### Point defects in crystals that contain antimony: change in volume per atom, distance to the site's neighbours and substitution energy

This table holds calculated change in volume per atom, distance to the site's neighbours and substitution energy for 11 point defects in crystals that contain antimony. The method is MACE-MPA-0+D3(BJ), and the program is MACE.

```
crystal,crystal structure,defect,change in volume (%),mean distance to neighbours (Å),substitution energy (eV)
Al2Ga4InSb7,Cm,"Mg-doped, cell of 28 atoms",1.04,2.763,-0.05
Sb2Te2S,P1,"Bi-doped, cell of 30 atoms",0.80,2.794,-0.19
Sb2Te2Se,R-3m,"S-doped, cell of 65 atoms",-0.17,2.943,-0.01
Sb3AsTe2Se3S,Cm,"Si-doped, cell of 30 atoms",-1.93,2.804,0.45
SbAs3Te3Se3,P1,"Sn-doped, cell of 30 atoms",0.83,2.971,-0.86
InSb,zinc blende,"Ru-doped, cell of 32 atoms",-2.32,2.540,1.28
Al4GaSb2As3,Imm2,"Si-doped, cell of 30 atoms",-0.78,2.462,1.06
SbSBr,Pnma,"Cl-doped, cell of 24 atoms",-0.63,2.787,-0.17
SbSeI,Pnma,"S-doped, cell of 24 atoms",-0.75,2.650,-0.12
Sb2As2Te3Se3,R3m,"P-doped, cell of 30 atoms",-1.37,2.775,1.12
In3SbP2,P3m1,"As-doped, cell of 24 atoms",0.82,2.667,-0.09
```

Of all entries, Ru-doped InSb has the highest substitution energy (1.28 eV) and Sn-doped SbAs3Te3Se3 the lowest (-0.86 eV). The change in volume per atom is mostly smaller where the substitution energy is higher. Compare Mg-doped Al2Ga4InSb7 with Bi-doped Sb2Te2S. With -0.05 eV, Mg-doped Al2Ga4InSb7 has the higher substitution energy (against -0.19 eV), yet its change in volume per atom of 1.04 % is larger than the 0.80 % of Bi-doped Sb2Te2S. A further exception is S-doped Sb2Te2Se against S-doped SbSeI: its substitution energy is higher (-0.01 eV against -0.12 eV), but its change in volume per atom is larger (-0.17 % against -0.75 %). Defect energies are for neutral defects, with atoms exchanged with the pure elements.